**Crystals of space group Cmcm: mean nearest-neighbour distance and band gap**

This covers 11 crystals of space group Cmcm. For each one the table gives mean nearest-neighbour distance and band gap, calculated with r2SCAN in VASP.

| crystal | mean nearest-neighbour distance (Å) | band gap (eV) |
|---|---|---|
| TiPO4 | 1.604 | 0.00 |
| HfAl2O5 | 1.876 | 5.86 |
| ThGa4Co | 2.554 | 0.00 |
| Ti2V | 2.638 | 0.00 |
| HfGe2 | 2.666 | 0.00 |
| KAuSe | 2.730 | 2.22 |
| RbAuSe | 2.781 | 2.14 |
| CsAuSe | 2.843 | 2.07 |
| SrSi | 2.875 | 0.00 |
| MgHf | 2.899 | 0.00 |
| CsInSe | 3.068 | 0.15 |

I see no clear link between band gap and mean nearest-neighbour distance in this table. Look at KAuSe 2.730 Å, RbAuSe 2.781 Å, CsAuSe 2.843 Å. One element goes down its group, and the mean nearest-neighbour distance goes up every time.